We calculate the density and mean nearest-neighbour distance of 10 crystals of space group P2/m. We use SevenNet-0 and run the calculations in SevenNet. The table below shows the results.

| crystal | density (g/cm³) | mean nearest-neighbour distance (Å) |
|---|---|---|
| MgCdB4C4 | 3.7 | 1.763 |
| Nb2O5 | 4.4 | 1.943 |
| Si3GeO8 | 4.7 | 1.803 |
| Mg3ZnCdO5 | 5.2 | 2.149 |
| HfTi3O8 | 5.6 | 1.990 |
| TaSbO5 | 6.4 | 1.950 |
| Al5Co2Ru3 | 7.1 | 2.517 |
| ZrHf2GeO8 | 7.4 | 2.020 |
| Co5Ru | 9.7 | 2.474 |
| Fe4Ni5Pt | 10.1 | 2.474 |

Crystals with a larger mean nearest-neighbour distance mostly have a higher density as well. An exception is Mg3ZnCdO5 against TaSbO5: Mg3ZnCdO5 has the larger mean nearest-neighbour distance of the two (2.149 Å against 1.950 Å), yet its density of 5.2 g/cm³ is lower than that of TaSbO5 (6.4 g/cm³).